**Table of Young's modulus and formation energy for crystals that contain nitrogen**

The following data cover 7 crystals that contain nitrogen. For each, the table gives the Young's modulus and formation energy, calculated with PBE+D3(BJ) in GPAW.

```
crystal         structure  Young's modulus (GPa)  formation energy (eV/atom)
ZrBrN                Pmmn                     70                      -1.791
ZrHf2TiBr4N4         Fmm2                     74                      -1.703
BN               wurtzite                    879                      -1.262
GaN           zinc blende                    250                      -0.488
Li5GaTeN2          P4/mmm                     61                      -0.476
MgSiN2                R3m                    210                      -0.896
B4PN3               P-6m2                    153                      -0.224
```

The highest Young's modulus in the table belongs to BN (879 GPa). The lowest Young's modulus belongs to Li5GaTeN2 (61 GPa). The Young's modulus does not follow the formation energy in any clear way across the crystals listed.